## Crystals of two elements compared by mean nearest-neighbour distance and density

This entry collects the mean nearest-neighbour distance and density of 11 crystals of two elements. All values come from PET-OMAD-S calculations run in UPET.

| crystal | structure | mean nearest-neighbour distance (Å) | density (g/cm³) |
|---|---|---|---|
| LiMg2 | P-3m1 | 3.09 | 1.42 |
| InSb | I-4m2 | 3.01 | 7.36 |
| HfTa | Cmmm | 2.92 | 15.53 |
| Al2Sn | Immm | 2.90 | 4.79 |
| PdBi | NiAs type | 2.82 | 11.87 |
| BeTe | rock salt | 2.65 | 6.09 |
| GaCu | CsCl type | 2.59 | 8.25 |
| AlP2 | P6/mmm | 2.50 | 3.19 |
| Si15Ge | Amm2 | 2.35 | 2.54 |
| Ag2H | CdI2 type | 2.11 | 9.98 |
| SnC | R-3m | 1.87 | 6.63 |

No crystal here exceeds LiMg2 in mean nearest-neighbour distance, and none falls below SnC, whose value of 1.87 Å compares with 3.09 Å for LiMg2. Whatever the mean nearest-neighbour distance, the density varies without any evident dependence on it in this set. Although HfTa and Al2Sn are almost equal in mean nearest-neighbour distance (2.92 Å and 2.90 Å), they differ markedly in density (15.53 g/cm³ and 4.79 g/cm³).